### Mean nearest-neighbour distance and c-axis product of resistivity and mean free path of elemental crystals

I calculated the mean nearest-neighbour distance and c-axis product of resistivity and mean free path of 12 elemental crystals with PBEsol, running VASP, and set out the values in the table below.

| crystal | structure | mean nearest-neighbour distance (Å) | c-axis product of resistivity and mean free path (×10⁻¹⁶ Ω m²) |
|---|---|---|---|
| Ru | R-3m | 2.62 | 8.86 |
| Pt | I4/mmm | 2.70 | 3.40 |
| Nb | bcc | 2.83 | 3.82 |
| Ti | hcp | 2.84 | 9.74 |
| Ag | R-3m | 2.85 | 8.74 |
| Sn | hcp | 3.30 | 6.59 |
| Lu | R-3m | 3.34 | 12.03 |
| Y | R-3m | 3.49 | 12.64 |
| Na | hcp | 3.67 | 13.70 |
| Ca | hcp | 3.85 | 15.83 |
| Ba | I4/mmm | 4.22 | 22.88 |
| Ba | hcp | 4.34 | 27.11 |

Of the crystals in the table, Ba (hcp) has the largest c-axis product of resistivity and mean free path, 27.11 ×10⁻¹⁶ Ω m², and Pt the smallest, 3.40 ×10⁻¹⁶ Ω m². On the whole, crystals with a larger c-axis product of resistivity and mean free path also have a larger mean nearest-neighbour distance, although the rule is not without exceptions. I note an exception in Ru and Nb. Although Ru has a larger c-axis product of resistivity and mean free path (8.86 ×10⁻¹⁶ Ω m²) than Nb (3.82 ×10⁻¹⁶ Ω m²), its mean nearest-neighbour distance of 2.62 Å is smaller than the 2.83 Å found for Nb.